Band gaps of crystals that contain scandium, calculated values

Below are 13 crystals that contain scandium with their band gaps. The values were calculated with MS2, using VASP. The crystal structures had been relaxed with PBEsol before these calculations. For completeness: the mean atomic mass is derived from the formula alone.

| crystal | structure | mean atomic mass (u) | band gap (eV) |
|---|---|---|---|
| ScAl3O6 | Cm | 22.2 | 4.821 |
| Sc2Ti2O7 | Fd-3m | 27.1 | 2.689 |
| Sc2O3 | C2/m | 27.6 | 4.230 |
| Sc2O3 | R-3c | 27.6 | 4.723 |
| ScN | rock salt | 29.5 | 0.220 |
| ScAlGa2O6 | Cm | 30.7 | 3.340 |
| ScGaO3 | R32 | 32.5 | 4.224 |
| Sc3ZrN4 | Pm-3m | 35.3 | 0.000 |
| Y2Sc2InN5 | C2/m | 45.3 | 1.026 |
| La2ScTiO6 | P4/mmm | 46.7 | 0.000 |
| ScZr3N4 | Pm-3m | 46.8 | 0.000 |
| KScHf2O6 | P4/mmm | 53.7 | 2.145 |
| Sc2AlGaSe6 | R3 | 66.0 | 0.836 |

The mean band gap is 3.272 eV for the 8 crystals that contain oxygen and 0.416 eV for the remainder. On the whole, the mean atomic mass is lower where the band gap is larger. KScHf2O6 and Sc3ZrN4 go against this. The band gap of KScHf2O6 is larger (2.145 eV against 0.000 eV), but its mean atomic mass is higher (53.7 u against 35.3 u).